# Calculated Fermi velocity, degree of spin polarisation near the Fermi level, net spin moment per atom and density of states near the Fermi level of crystals that contain cobalt

Calculated values of the Fermi velocity, degree of spin polarisation near the Fermi level, net spin moment per atom and density of states near the Fermi level are reported here for 11 crystals that contain cobalt. All calculations used LDA as implemented in SIESTA. Prior to these calculations, all structures were relaxed using PBEsol.

| crystal | structure | mean Fermi velocity (×10⁵ m/s) | degree of spin polarisation (%) | net moment per atom (μB) | DOS within 0.2 eV of the Fermi level (states/eV per atom) |
|---|---|---|---|---|---|
| TiCoNiRu | F-43m | 1.517 | 45 | 0.6 | 1.010 |
| HfCoSi | half-Heusler | 1.633 | 12 | 0.2 | 1.673 |
| AlCo2Pt | Pmmm | 2.281 | 54 | 0.6 | 1.209 |
| FeCo | Cmme | 2.517 | 54 | 2.0 | 1.266 |
| CoAg | WC type | 2.698 | 76 | 0.8 | 1.341 |
| TiAlCoIr | Pmmm | 2.849 | 1 | 0.1 | 0.725 |
| CoPd | Pmmn | 2.872 | 75 | 1.1 | 1.128 |
| MnCoS2 | R-3m | 2.944 | 45 | 1.1 | 0.787 |
| AlCo | WC type | 3.921 | 2 | 0.2 | 0.787 |
| CoIr2 | CdI2 type | 4.521 | 13 | 0.4 | 1.134 |
| Al3Co | R-3m | 4.750 | 15 | 0.1 | 0.547 |

For the 4 crystals that contain aluminium, the net spin moment per atom averages 0.2 μB. The remaining crystals average 0.9 μB. Crystals with a higher degree of spin polarisation near the Fermi level tend to have a larger net spin moment per atom as well. The tendency does not hold for CoAg and FeCo. Although CoAg has a higher degree of spin polarisation near the Fermi level (76 %, against 54 % for FeCo), its net spin moment per atom of 0.8 μB is smaller than the 2.0 μB of FeCo.